### Calculated change in volume per atom and distance to the site's neighbours for lutetium-doped crystals

The change in volume per atom and distance to the site's neighbours tabulated here were calculated for 7 lutetium-doped crystals. The calculations used MACE-MPA-0+D3(BJ) and were run in MACE 0.3.16.

| crystal | crystal structure | defect | change in volume (%) | mean distance to neighbours (Å) |
|---|---|---|---|---|
| BaTiO3 | R3m | Lu-doped, cell of 35 atoms | 2.201 | 2.1654 |
| SnSe2 | CdI2 type | Lu-doped, cell of 27 atoms | 0.845 | 2.7875 |
| ZrO2 | P4_2/nmc | Lu-doped, cell of 24 atoms | 0.615 | 2.2106 |
| Ba2HfO4 | I4/mmm | Lu-doped, cell of 35 atoms | 0.269 | 2.1824 |
| Hf2SeS3 | P3m1 | Lu-doped, cell of 24 atoms | 0.173 | 2.6257 |
| CsCaH3 | R-3m | Lu-doped, −1% biaxial strain in the (111) plane, cell of 35 atoms | -0.850 | 2.1186 |
| HfS2 | CdI2 type | Lu-doped, +3% biaxial strain in the (0001) plane, cell of 27 atoms | -0.994 | 2.6542 |

Of the crystals listed, Lu-doped BaTiO3 has the largest change in volume per atom, at 2.201 %, and Lu-doped HfS2 the smallest change in volume per atom, at -0.994 %. The distance to the site's neighbours and the change in volume per atom do not appear to be related in any consistent way here.